Mean nearest-neighbour distance and density of crystals of space group C2/m

For 13 crystals of space group C2/m I calculated the mean nearest-neighbour distance and density with PBE in CP2K. The results are in the table that follows. The column with the mean atomic mass comes from the formula alone.

| crystal | mean atomic mass (u) | mean nearest-neighbour distance (Å) | density (g/cm³) |
|---|---|---|---|
| Bi | 209.0 | 3.213 | 10.2 |
| LiGaCo2O4 | 32.3 | 1.966 | 5.4 |
| Sc5Al2As7 | 57.4 | 2.678 | 4.7 |
| Ta2O5 | 63.1 | 1.870 | 5.8 |
| InCu7O4 | 52.0 | 1.920 | 5.8 |
| Zr2Si3Pb | 79.0 | 2.628 | 6.8 |
| MgZn2Cd2Te5 | 101.8 | 2.915 | 6.3 |
| LaScO3 | 46.4 | 2.169 | 5.3 |
| Ge4SeS3 | 58.2 | 2.738 | 4.6 |
| Sr6ZnRu2O12 | 46.9 | 2.125 | 5.5 |
| BaHfAg2O4 | 74.4 | 2.139 | 6.7 |
| Mg2As2O7 | 28.2 | 1.785 | 3.7 |
| PtIr | 193.7 | 2.704 | 21.4 |

Crystals with a larger mean nearest-neighbour distance tend to have a higher mean atomic mass as well, though not in every case. Not every crystal fits. Compared with Ta2O5, LaScO3 has a larger mean nearest-neighbour distance (2.169 Å versus 1.870 Å) but a lower mean atomic mass (46.4 u versus 63.1 u). I find the largest mean nearest-neighbour distance for Bi, 3.213 Å, and the smallest mean nearest-neighbour distance for Mg2As2O7, 1.785 Å. I compared Ge4SeS3 and PtIr: the mean nearest-neighbour distance is 2.738 Å for Ge4SeS3 and 2.704 Å for PtIr, nearly equal, while the mean atomic mass is 58.2 u for Ge4SeS3 and 193.7 u for PtIr.